Data brief: distance to the site's neighbours and substitution energy of tin-doped crystals

The distance to the site's neighbours and substitution energy of 16 tin-doped crystals were computed at the r2SCAN level with the unnamed code. The table below gives the results.

```
crystal     crystal structure                                                                 defect  mean distance to neighbours (Å)  substitution energy (eV)
NbAlO4                   Pbcn                                             Sn-doped, cell of 48 atoms                            2.037                       5.7
ScAl2In3N6               P31m                                             Sn-doped, cell of 36 atoms                            2.075                       1.2
Al2Ga4PN5                P3m1                                             Sn-doped, cell of 48 atoms                            2.107                       4.8
GaInN2                    R3m                                             Sn-doped, cell of 28 atoms                            2.123                       1.6
CaAl2O4                P2_1/m                                             Sn-doped, cell of 28 atoms                            2.162                       6.8
Sc3InN4                  C2/m                                             Sn-doped, cell of 48 atoms                            2.236                       0.8
SiS2                    I-42d                                             Sn-doped, cell of 48 atoms                            2.403                       1.0
Ga2InP3                    Cm  Sn-doped, −3.6% biaxial strain in the (11-20) plane, cell of 24 atoms                            2.584                       2.3
PbTiO3                   P4mm                                             Sn-doped, cell of 40 atoms                            2.611                       0.3
AlNi                CsCl type                                             Sn-doped, cell of 32 atoms                            2.683                       3.8
Sr2ZnSb2                 Ibam                                             Sn-doped, cell of 30 atoms                            2.699                       1.5
BaPdSiGe2                I4mm                                             Sn-doped, cell of 25 atoms                            2.721                       0.1
InRh                CsCl type                                             Sn-doped, cell of 32 atoms                            2.737                       0.4
AgPt3              Cu3Au type                                             Sn-doped, cell of 32 atoms                            2.811                      -1.4
MnGaGe                 P4/nmm                                             Sn-doped, cell of 24 atoms                            2.828                       0.7
Al3Cu                  P4/mmm                                             Sn-doped, cell of 32 atoms                            2.926                       0.9
```

- Sn-doped Al3Cu had the largest distance to the site's neighbours, at 2.926 Å, and Sn-doped NbAlO4 the smallest, at 2.037 Å.
- Where the distance to the site's neighbours was larger, the substitution energy was usually lower.
- Sn-doped AlNi (distance to the site's neighbours 2.683 Å, substitution energy 3.8 eV) and Sn-doped ScAl2In3N6 (distance to the site's neighbours 2.075 Å, substitution energy 1.2 eV) did not fit: the crystal with the larger distance to the site's neighbours had the higher substitution energy.
- The comparison of Sn-doped Sr2ZnSb2 with Sn-doped Sc3InN4 also went against the tendency: with the larger distance to the site's neighbours of the two (2.699 Å against 2.236 Å), Sn-doped Sr2ZnSb2 still had the higher substitution energy (1.5 eV against 0.8 eV).
- The 4 crystals that contain nitrogen had a mean distance to the site's neighbours of 2.135 Å. The others had a mean of 2.600 Å.